Formation energy and volume per atom of crystals that contain selenium

The table lists formation energy and volume per atom for 11 crystals that contain selenium, calculated with PBE in SIESTA 5.4.2.

```
crystal              formation energy (eV/atom)  volume per atom (Å³)
Cd2TeSe (P-3m1)                         −0.3845                26.257
AlGaSe3 (R3c)                           −0.6368                22.069
ZnIn2Se4 (spinel)                       −0.5659                26.376
Cu6SeS5 (P3m1)                          −0.1278                18.081
SrCoSeO2 (P4/mmm)                       −1.0901                16.036
Zr3HfSe8 (Pmm2)                         −1.1099                24.512
TiTa2PbSe8 (Cm)                         −0.6172                28.090
Mg2Hg4Te3Se3 (P3m1)                     −0.5197                32.849
Ag3AsSe3 (R3c)                          −0.0729                24.701
CdCu2SiSe4 (Pmn2_1)                     −0.3161                23.285
HgPt2Se3 (P-3m1)                        −0.3551                21.831
```

Sorting by formation energy gives no recognizable pattern in volume per atom.